Calculated values of maximum atomic spin moment, degree of spin polarisation near the Fermi level and density of states near the Fermi level are reported here for 10 crystals that contain iron. They were obtained with Quantum ESPRESSO 7.5 at the AM05 level. The structures employed here were taken from earlier relaxations performed with r2SCAN. Unlike the other columns, the mean atomic mass is obtained from the formula alone and not from the calculations.

| crystal | max. spin moment of an atom (μB) | degree of spin polarisation (%) | mean atomic mass (u) | DOS within 0.2 eV of the Fermi level (states/eV per atom) |
|---|---|---|---|---|
| AlInFe4B4 (Cmmm) | 1.3 | 14.58 | 40.8 | 0.500 |
| Sr2ZrFeO6 (Fm-3m) | 1.6 | 99.98 | 41.8 | 0.366 |
| Sr2FeSnO6 (Fm-3m) | 3.0 | 9.89 | 44.6 | 0.256 |
| MnFeP (P-62m) | 2.7 | 73.40 | 47.3 | 0.682 |
| Sr2HfFeO6 (Fm-3m) | 1.6 | 99.99 | 50.6 | 0.375 |
| Fe3Co2Ni (P-3m1) | 2.8 | 74.50 | 57.3 | 1.213 |
| MnFeAs (P-62m) | 3.0 | 38.02 | 61.9 | 0.596 |
| Fe2CoNi3Pt2 (Pmmm) | 2.9 | 45.40 | 92.1 | 0.715 |
| FeCoPdPt (Pmmm) | 3.1 | 58.01 | 104.1 | 0.846 |
| MnFeBi (P-62m) | 3.6 | 53.80 | 106.6 | 0.974 |

The mean atomic mass and the maximum atomic spin moment are positively correlated in this set, in that a higher mean atomic mass usually goes together with a larger maximum atomic spin moment. Fe3Co2Ni and Sr2FeSnO6 depart from this trend: Fe3Co2Ni has the higher mean atomic mass (57.3 u against 44.6 u), yet its maximum atomic spin moment is smaller (2.8 μB against 3.0 μB).